# Calculated elastic constant C44 and lattice parameter a of crystals of the Cu3Au type

This page gives calculated elastic constant C44 and lattice parameter a for 14 crystals of the Cu3Au type. The calculations were done in VASP 6.6.1 at the PBE level.

| crystal | C44 (GPa) | a (Å) |
|---|---|---|
| YTl3 | 19.32 | 4.7792 |
| GdTl3 | 21.02 | 4.8063 |
| YIn3 | 26.41 | 4.6529 |
| PrTl3 | 27.82 | 4.8577 |
| YGa3 | 38.37 | 4.2821 |
| Mg3Sc | 42.65 | 4.5147 |
| InCu3 | 58.33 | 3.8661 |
| YAl3 | 61.08 | 4.2587 |
| TaCd3 | 61.44 | 4.2991 |
| Al3Co | 61.64 | 3.7939 |
| Zr3Al | 74.36 | 4.3812 |
| MnCu3 | 76.74 | 3.7057 |
| NbZn3 | 89.88 | 3.9402 |
| NiW3 | 148.75 | 3.9047 |

Of all crystals in the table, NiW3 has the highest elastic constant C44 (148.75 GPa) and YTl3 the lowest elastic constant C44 (19.32 GPa). On the whole, the elastic constant C44 and the lattice parameter a move in opposite directions: a higher elastic constant C44 tends to come with a smaller lattice parameter a. Zr3Al and InCu3 go the other way. Although the elastic constant C44 of Zr3Al (74.36 GPa) is higher than that of InCu3 (58.33 GPa), the lattice parameter a of Zr3Al (4.3812 Å) is larger than that of InCu3 (3.8661 Å). Down the group, the elastic constant C44 drops step by step: YAl3 61.08 GPa, YGa3 38.37 GPa, YIn3 26.41 GPa, YTl3 19.32 GPa.